### Germanium-doped crystals that contain silicon: calculated substitution energy and density of states near the Fermi level

The values in the table below are the substitution energy and density of states near the Fermi level of 10 germanium-doped crystals that contain silicon, calculated with r2SCAN using GPAW 26.7.0.

```
crystal      crystal structure                      defect  substitution energy (eV)  DOS within 0.4 eV of the Fermi level (states/eV per atom)
CoNiSi4                   R-3m  Ge-doped, cell of 24 atoms                     0.733                                                      0.176
Li2Si                     R-3m  Ge-doped, cell of 24 atoms                    -0.337                                                      0.179
WSi2                    I4/mmm  Ge-doped, cell of 27 atoms                     5.673                                                      0.213
HfSi2                     Cmcm  Ge-doped, cell of 30 atoms                     0.140                                                      0.228
SrAuSi3                   I4mm  Ge-doped, cell of 25 atoms                     0.051                                                      0.249
AlCo2Si2                 P-3m1  Ge-doped, cell of 45 atoms                     0.959                                                      0.301
CaAlSi                   P-6m2  Ge-doped, cell of 24 atoms                    -0.202                                                      0.325
MgCuSi                   P-62m  Ge-doped, cell of 27 atoms                    -0.050                                                      0.374
NiPt4Mo2Si5                 Pm  Ge-doped, cell of 24 atoms                     0.424                                                      0.433
Mo3Si                    Pm-3n  Ge-doped, cell of 32 atoms                     0.644                                                      0.467
```

No crystal in the table has a density of states near the Fermi level above that of Ge-doped Mo3Si, which is 0.467 states/eV per atom, or below that of Ge-doped CoNiSi4, which is 0.176 states/eV per atom. In this set of crystals, knowing the substitution energy tells you little about the density of states near the Fermi level.

The defects considered are neutral, and the energies are for exchanging atoms with the pure elements.